This table contains calculated elastic constant C11, mean nearest-neighbour distance, shear modulus and elastic constant C12 for 19 crystals of two elements. Method: PET-OMAD-S. Code: UPET 0.3.1.

```
crystal    structure  C11 (GPa)  mean nearest-neighbour distance (Å)  shear modulus (GPa)  C12 (GPa)
KBi2     cubic Laves      43.19                                 3.53                   12      24.13
GaBi     zinc blende      50.71                                 2.74                   15      33.31
CdSe2           Pa-3      78.51                                 2.52                   19      41.59
ZnTe       rock salt     116.60                                 2.83                   22      27.48
GaP         wurtzite     141.32                                 2.35                   44      53.40
WPb2          P6_222     153.35                                 2.97                   39      72.89
ScH2        fluorite     154.55                                 2.05                   58      66.16
HfCd          P4/nmm     159.25                                 3.04                   44      34.85
Ag3Au     Cu3Au type     161.46                                 2.87                   42     103.42
ZnO      zinc blende     169.11                                 1.97                   38     129.83
TlPd3         I4/mmm     203.20                                 2.80                   45     109.79
MgPt2    cubic Laves     238.01                                 2.77                   75     138.75
TiS          WC type     240.27                                 2.45                  110      66.08
BeO        rock salt     262.97                                 1.81                  134     173.99
MoO3          P4/nmm     272.03                                 1.80                   67     148.99
Ta4W5          P-3m1     339.34                                 2.72                   77     188.08
Nb3Pt          Pm-3n     343.03                                 2.64                   76     124.76
ZrOs       CsCl type     348.67                                 2.81                   94     134.11
TaW3            R-3m     398.86                                 2.77                   99     199.25
```

No crystal in the table exceeds BeO in shear modulus (134 GPa), and none falls below KBi2 (12 GPa). A higher elastic constant C11 mostly goes with a higher shear modulus in these crystals. Counter to this, Nb3Pt combines a higher elastic constant C11 than TiS (343.03 GPa against 240.27 GPa) with a lower shear modulus (76 GPa against 110 GPa).